This screening covers 11 crystals of two elements. For each crystal, the mean nearest-neighbour distance, linear thermal expansion coefficient at 300 K and bulk modulus were computed at the PBEsol level using Quantum ESPRESSO 7.5.

| crystal | mean nearest-neighbour distance (Å) | linear thermal expansion at 300 K (×10⁻⁶/K) | bulk modulus (GPa) |
|---|---|---|---|
| Au3Pd (Cu3Au type) | 2.848 | 12.7 | 182 |
| NbMo (CsCl type) | 2.764 | 5.5 | 234 |
| Cu3Pd (Cu3Au type) | 2.583 | 12.5 | 183 |
| Nb3Mo (Fm-3m) | 2.794 | 6.6 | 207 |
| SrH2 (fluorite) | 2.509 | 12.6 | 38 |
| LaPd3 (Cu3Au type) | 2.938 | 13.1 | 132 |
| YPd3 (Cu3Au type) | 2.871 | 11.7 | 147 |
| LaHg (CsCl type) | 3.323 | 12.7 | 59 |
| NbAs (I4_1md) | 2.605 | 6.2 | 177 |
| NbO (Pm-3m) | 2.095 | 4.9 | 265 |
| CaGe (Cmcm) | 2.823 | 15.2 | 51 |

Bulk modulus and linear thermal expansion coefficient at 300 K tend to move in opposite directions. Where the bulk modulus is higher, the linear thermal expansion coefficient at 300 K is usually smaller. Compare LaPd3 with SrH2. The bulk modulus is 132 GPa for LaPd3 and 38 GPa for SrH2. The linear thermal expansion coefficient at 300 K, however, is 13.1 ×10⁻⁶/K for LaPd3 and 12.6 ×10⁻⁶/K for SrH2, so that of LaPd3 is larger. Of all crystals listed, NbO has the highest bulk modulus (265 GPa). SrH2 has the lowest bulk modulus (38 GPa). 4 crystals in the table contain niobium. Their mean bulk modulus is 221 GPa. The remaining crystals average 113 GPa.